### Films with (110) faces: work function and density of states near the Fermi level

In this table, 9 films with (110) faces appear with their work function and density of states near the Fermi level. None of the numbers were measured. All were calculated with LDA in SIESTA. All structures were first relaxed with PBEsol, and these relaxed structures were used here.

| crystal | crystal structure | film | work function (eV) | DOS within 0.2 eV of the Fermi level (states/eV per atom) |
|---|---|---|---|---|
| Ti2NbN3(110) | I4/mmm | 4.3 Å | 2.8 | 0.63 |
| AlPt(110) | P4/mmm | 13.5 Å | 4.9 | 0.32 |
| Mn2AlW(110) | Heusler | 8.3 Å | 4.8 | 0.89 |
| TaNbRu2(110) | P4/mmm | 4.3 Å | 4.3 | 0.98 |
| Ta2N(110) | I4_1/amd | 7.7 Å | 3.4 | 0.74 |
| FeCoNi2(110) | Pmmm | 4.0 Å | 5.1 | 1.07 |
| MnRh2Sn(110) | Heusler | 4.4 Å | 4.7 | 0.75 |
| TiAlCo2(110) | P4/mmm | 4.1 Å | 4.4 | 0.86 |
| Ni2SiGe(110) | Pmm2 | 6.8 Å | 4.8 | 0.37 |

The highest density of states near the Fermi level in the table belongs to FeCoNi2(110), at 1.07 states/eV per atom, and the lowest to AlPt(110), at 0.32 states/eV per atom. No clear connection between work function and density of states near the Fermi level can be seen in these data.